### Crystals of space group Cmce: volume per atom, formation energy, band gap on the k-point mesh and maximum atomic spin moment

We ran PBE+U calculations in VASP on 14 crystals of space group Cmce, and what you see in the table are the resulting volume per atom, formation energy, band gap on the k-point mesh and maximum atomic spin moment. Zero stands for any gap under 0.1 eV.

| crystal | volume per atom (Å³) | formation energy (eV/atom) | gap on the k-point mesh (eV) | max. spin moment of an atom (μB) |
|---|---|---|---|---|
| Mn2Cr2CuO8 | 11.47 | −1.726 | 0.0 | 4.17 |
| Mn2WO6 | 11.54 | −1.914 | 0.0 | 4.16 |
| V2Zn2CrO8 | 11.56 | −2.126 | 0.0 | 3.06 |
| Ca2NiF6 | 13.21 | −3.565 | 4.4 | 1.84 |
| Ba3Cr2O7 | 14.13 | −2.649 | 1.1 | 2.12 |
| Ca2Tl2FeO6 | 14.50 | −1.957 | 0.0 | 4.17 |
| EuGeN2 | 15.43 | −0.680 | 0.7 | 6.73 |
| NaSrCrO3 | 15.76 | −2.257 | 0.8 | 2.82 |
| Sr2VSn2O6 | 16.18 | −2.399 | 0.2 | 0.97 |
| KSrCoO3 | 16.34 | −2.079 | 1.8 | 2.87 |
| Ba4Co2O7 | 16.73 | −2.392 | 1.7 | 2.88 |
| Eu2Ge4Sn3 | 25.86 | −0.249 | 0.0 | 6.74 |
| Gd3GaSb3 | 29.02 | −0.740 | 0.0 | 6.97 |
| Eu3GaSn2Sb | 34.01 | −0.542 | 0.0 | 6.76 |

A crystal with a larger maximum atomic spin moment here usually also has a higher formation energy, though it isn't a strict rule. Not every crystal fits, though. Gd3GaSb3 has a maximum atomic spin moment of 6.97 μB against 6.74 μB for Eu2Ge4Sn3, but its formation energy, at −0.740 eV/atom, is lower than the −0.249 eV/atom of Eu2Ge4Sn3. The formation energy spans from −3.565 eV/atom for Ca2NiF6 up to −0.249 eV/atom for Eu2Ge4Sn3.